The table lists the density of states near the Fermi level and work function of 18 films with (100) faces, calculated with revPBE in SIESTA. Structural relaxation preceded these calculations and was performed with PBEsol.

```
crystal          crystal structure    film  DOS within 0.2 eV of the Fermi level (states/eV per atom)  work function (eV)
TiNi4W(100)                   C2/m   3.9 Å                                                       1.42                4.34
Co2C(100)                     Pnnm   8.6 Å                                                       1.30                4.12
YTiGe(100)                  P4/nmm   8.0 Å                                                       1.29                2.74
V2Al5(100)                  P4/mbm   9.0 Å                                                       0.92                3.79
TiVSi2Ge2(100)                  C2   6.3 Å                                                       0.68                4.00
Nb2WMo2(100)                  C2/m  13.0 Å                                                       0.66                3.05
SrFe2O3(100)                  Cmmm   5.8 Å                                                       0.58                2.60
TiNbSi2Ge2(100)                 C2   8.5 Å                                                       0.58                3.96
CoNiSiGe(100)                 P2_1   9.0 Å                                                       0.53                4.28
Pd2SiGe(100)                Pmn2_1   3.5 Å                                                       0.47                4.49
GaPd2Sb(100)                Pmn2_1   7.5 Å                                                       0.42                4.30
Cu2AgSn(100)                Pmn2_1   4.4 Å                                                       0.41                4.34
NiPdSi2(100)                Pmn2_1   8.5 Å                                                       0.40                4.49
Al4CuRh(100)                  I422   9.0 Å                                                       0.38                4.07
NiPtSi2(100)                Pmn2_1  14.0 Å                                                       0.35                4.63
SrSnP(100)                  P4/nmm   4.3 Å                                                       0.34                2.98
HfTa2O6(100)                I4/mmm   3.5 Å                                                       0.19                2.89
In5Bi2P3(100)                I-4m2   6.6 Å                                                       0.16                4.19
```

Among the crystals listed, the density of states near the Fermi level gives no clear indication of the work function. The mean work function is 4.44 eV for the 4 crystals that contain nickel and 3.68 eV for the rest.